The band gap and lattice parameter a shown for these 12 crystals of space group P2/c are calculated values, obtained with HSE06 in the unnamed code. Mean atomic masses are fixed by the formula alone and are not outputs of the calculations.

| crystal | band gap (eV) | mean atomic mass (u) | a (Å) |
|---|---|---|---|
| ZnMoO4 | 3.7 | 37.6 | 4.700 |
| NbGaO4 | 4.8 | 37.8 | 4.602 |
| NbInO4 | 4.9 | 45.3 | 4.844 |
| ScTaO4 | 5.8 | 48.3 | 4.801 |
| MnWO4 | 3.1 | 50.5 | 4.829 |
| CuWO4 | 3.1 | 51.9 | 4.731 |
| TaGaO4 | 5.2 | 52.4 | 4.596 |
| YTaO4 | 5.8 | 55.6 | 5.111 |
| NbBiO4 | 3.3 | 61.0 | 5.243 |
| CaCuAuSn2 | 0.0 | 107.6 | 5.001 |
| TaNb2In | 0.0 | 120.4 | 5.577 |
| Ta2Pd5Ir5 | 0.0 | 154.6 | 5.522 |

The largest lattice parameter a in the table belongs to TaNb2In, at 5.577 Å, and the smallest lattice parameter a to TaGaO4, at 4.596 Å. In most rows, mean atomic mass and lattice parameter a move together: a higher mean atomic mass usually comes with a larger lattice parameter a. The rule does not hold for every pair. TaGaO4 has a higher mean atomic mass than NbInO4 (52.4 u against 45.3 u), yet a smaller lattice parameter a (4.596 Å against 4.844 Å).